# Calculated formation energy, mean nearest-neighbour distance and band gap for crystals that contain indium

Formation energy, mean nearest-neighbour distance and band gap of 8 crystals that contain indium, from PBEsol calculations in GPAW 26.7.0.

| crystal | structure | formation energy (eV/atom) | mean nearest-neighbour distance (Å) | band gap (eV) |
|---|---|---|---|---|
| Li3MgIn4 | P-4m2 | −0.2126 | 2.9970 | 0.00 |
| GaIn4Sb5 | Imm2 | −0.0866 | 2.7473 | 0.00 |
| In3AsP2 | I4/mmm | −0.0427 | 2.7201 | 0.00 |
| MnIn2CdCl6 | R3 | −0.9525 | 2.6056 | 1.73 |
| GaInS2 | I222 | −0.4670 | 2.5423 | 0.00 |
| Y4InN5 | Immm | −1.4539 | 2.3903 | 0.68 |
| LuScIn2N4 | P2/m | −0.8892 | 2.2877 | 1.68 |
| MnInF4 | P-43m | −1.9444 | 1.9892 | 0.56 |

Mostly, a crystal with a higher formation energy has a smaller band gap. For MnIn2CdCl6 the formation energy is higher than for MnInF4 (−0.9525 eV/atom, −1.9444 eV/atom), but the band gap is larger (1.73 eV, 0.56 eV).